# Crystals of space group I-4m2 compared by band gaps

Calculations with DD-r2SCANH in VASP 6.6.1 gave the band gaps of the 6 crystals of space group I-4m2 in this table. The structures had been relaxed beforehand with a different method, r2SCAN. The mean atomic mass is not a calculated result. It follows from the formula.

```
crystal    band gap (eV)  mean atomic mass (u)
Zn2CdSeS2           2.73                 64.38
Zn2BeSeS2           4.01                 47.14
Al2InP3             2.41                 43.62
MgZn2SeS2           3.69                 49.69
Al2InAs3            1.99                 65.59
Al2InSb3            1.51                 89.01
```

Where the band gap is larger, the mean atomic mass tends to be lower. MgZn2SeS2 and Al2InP3 go against it. Although the band gap of MgZn2SeS2 (3.69 eV) is larger than that of Al2InP3 (2.41 eV), its mean atomic mass (49.69 u) is higher than the 43.62 u of Al2InP3.